Calculated volume per atom and density for crystals of space group Pm-3m

Values of volume per atom and density for 13 crystals of space group Pm-3m. They were calculated in VASP with PBE. The mean atomic mass is not a calculated result. It follows from the formula.

| crystal | volume per atom (Å³) | density (g/cm³) | mean atomic mass (u) |
|---|---|---|---|
| Cs2Be3 | 53.90 | 1.8 | 59 |
| RbTi6 | 39.38 | 2.2 | 53 |
| Mg3BiSb | 30.39 | 4.4 | 81 |
| LiSc4 | 28.69 | 2.2 | 37 |
| Ca3TiN | 24.27 | 2.5 | 36 |
| Sc3Cu2 | 23.75 | 3.7 | 52 |
| Zn2Ge3 | 23.06 | 5.0 | 70 |
| Si3S2 | 21.20 | 2.3 | 30 |
| Si4Cl | 20.98 | 2.3 | 30 |
| W3Ge2 | 19.66 | 11.8 | 139 |
| Ru | 15.85 | 10.6 | 101 |
| Ta4N3 | 11.99 | 15.2 | 109 |
| W3O4 | 11.30 | 12.9 | 88 |

A higher density mostly goes with a smaller volume per atom in this table. Mg3BiSb goes against this: its density is higher than that of Si3S2 (4.4 g/cm³ against 2.3 g/cm³), yet its volume per atom is larger (30.39 Å³ against 21.20 Å³).

Mg3BiSb: more volume per atom than Si3S2, yet denser. Cause: mean atomic mass 81 u against 30 u. Sc3Cu2 against Si4Cl is likewise an exception. Density: 3.7 g/cm³ for Sc3Cu2, 2.3 g/cm³ for Si4Cl. Volume per atom: 23.75 Å³ for Sc3Cu2, 20.98 Å³ for Si4Cl. So Sc3Cu2 has the higher density but the larger volume per atom. Heavier atoms make Sc3Cu2 the denser crystal. The average atom of Sc3Cu2 weighs 52 u, that of Si4Cl 30 u. This outweighs the larger volume per atom of Sc3Cu2. For volume per atom, the top value is 53.90 Å³, for Cs2Be3. The bottom value is 11.30 Å³, for W3O4.